Table of change in volume per atom, substitution energy and distance to the site's neighbours for point defects in crystals that contain hafnium

This table gives the change in volume per atom, substitution energy and distance to the site's neighbours for 8 point defects in crystals that contain hafnium. The values come from calculations with SevenNet-l3i5+D3(BJ), done in SevenNet 0.13.0.

| crystal | crystal structure | defect | change in volume (%) | substitution energy (eV) | mean distance to neighbours (Å) |
|---|---|---|---|---|---|
| BaSr2Hf3O9 | P4/mmm | P-doped, cell of 30 atoms | 4.371 | 6.89 | 2.4283 |
| HfTi3O8 | Cm | Bi-doped, cell of 36 atoms | 3.904 | 6.57 | 2.2139 |
| Zr3HfO8 | Amm2 | Sn-doped, cell of 24 atoms | 0.301 | 5.34 | 2.0224 |
| Hf2Se3S | P-3m1 | Bi-doped, cell of 36 atoms | 1.388 | 3.10 | 3.0874 |
| Hf2TeSeS2 | Pm | In-doped, cell of 24 atoms | 0.709 | 2.88 | 2.7871 |
| HfTiCl8 | P2 | I-doped, cell of 30 atoms | 2.924 | 0.96 | 2.8471 |
| HfSnSeS3 | P3m1 | Cl-doped, cell of 24 atoms | 0.083 | -0.40 | 2.6661 |
| ZrHf3Se8 | P-3m1 | Cl-doped, cell of 36 atoms | -0.327 | -0.75 | 2.6900 |

The change in volume per atom is largest for P-doped BaSr2Hf3O9, with 4.371 %. It is smallest for Cl-doped ZrHf3Se8, with -0.327 %. Crystals with a higher substitution energy mostly have a larger change in volume per atom as well. There are exceptions.

Sn-doped Zr3HfO8 does not fit the pattern when set beside I-doped HfTiCl8. Its substitution energy is higher (5.34 eV against 0.96 eV). Its change in volume per atom is smaller (0.301 % against 2.924 %). Among the crystals, 4 contain selenium. Their mean change in volume per atom is 0.463 %, against 2.875 % for the rest.

Each defect is neutral. Its energy is given for atoms exchanged with the pure elements.